Calculations with GPAW 26.7.0 at the PBEsol level furnish the effective electron mass and band gap of the 13 crystals that contain strontium collected in the following table. The calculations start from structures that had been relaxed with PBE. Unlike the other columns, the mean atomic mass is fixed by the formula alone and was not calculated.

| crystal | structure | electron mass (mₑ) | mean atomic mass (u) | band gap (eV) |
|---|---|---|---|---|
| BaSrMg4Bi4 | P-3m1 | 0.04 | 116 | 0.423 |
| Sr2PtSO6 | I4/m | 1.27 | 50 | 1.333 |
| SrSnSe2 | Fd-3m | 0.25 | 91 | 1.399 |
| BaSrTi2O6 | P4mm | 0.61 | 42 | 1.789 |
| BaSrTi2O6 | I4mm | 0.61 | 42 | 1.806 |
| SrHfTiPbO6 | Pmmm | 0.73 | 62 | 2.243 |
| BaSrHfTiO6 | Pmmm | 0.65 | 55 | 2.282 |
| BaSrHfTiO6 | F-43m | 0.63 | 55 | 2.392 |
| BaSrHfTiO6 | Pmm2 | 0.66 | 55 | 2.469 |
| Sr2ScTaO6 | C2/m | 0.67 | 50 | 3.297 |
| Ba2SrHf4SnO12 | I4/mmm | 0.94 | 69 | 3.385 |
| BaSrHf2O6 | I-42m | 0.61 | 68 | 3.758 |
| Sr2HfSnO6 | I4/m | 0.37 | 57 | 3.784 |

Within this table, the band gap and the effective electron mass show no clear relation to one another. It is usual for PBEsol to underestimate band gaps relative to measurement.